This table covers 8 crystals of two elements. Their Debye temperature, longitudinal speed of sound, Poisson's ratio and volume per atom were obtained from calculations with MACE-MPA-0 in MACE.

```
crystal   structure  elastic Debye temperature (K)  longitudinal speed of sound (km/s)  Poisson's ratio  volume per atom (Å³)
NaBr      rock salt                            210                                3.31           0.2470                  27.6
In2Ni        I4/mcm                            254                                3.74           0.2912                  18.9
YZn       CsCl type                            275                                4.19           0.2680                  22.9
TiPt3    Cu3Au type                            342                                4.83           0.3055                  15.3
Si3Sn         P-4m2                            348                                5.76           0.3122                  24.0
RuGe      CsCl type                            397                                5.92           0.3494                  13.8
Ni4Rh          Immm                            464                                6.00           0.3072                  11.7
NbH2       fluorite                            496                                6.79           0.3852                   7.9
```

NbH2 shows the highest Poisson's ratio in the table (0.3852), while NaBr shows the lowest Poisson's ratio (0.2470). Crystals with a higher longitudinal speed of sound generally have a higher Poisson's ratio as well. One departure from the trend concerns YZn and In2Ni. The longitudinal speed of sound is 4.19 km/s for YZn and 3.74 km/s for In2Ni, while the Poisson's ratio is 0.2680 and 0.2912 respectively, so the Poisson's ratio of YZn is lower.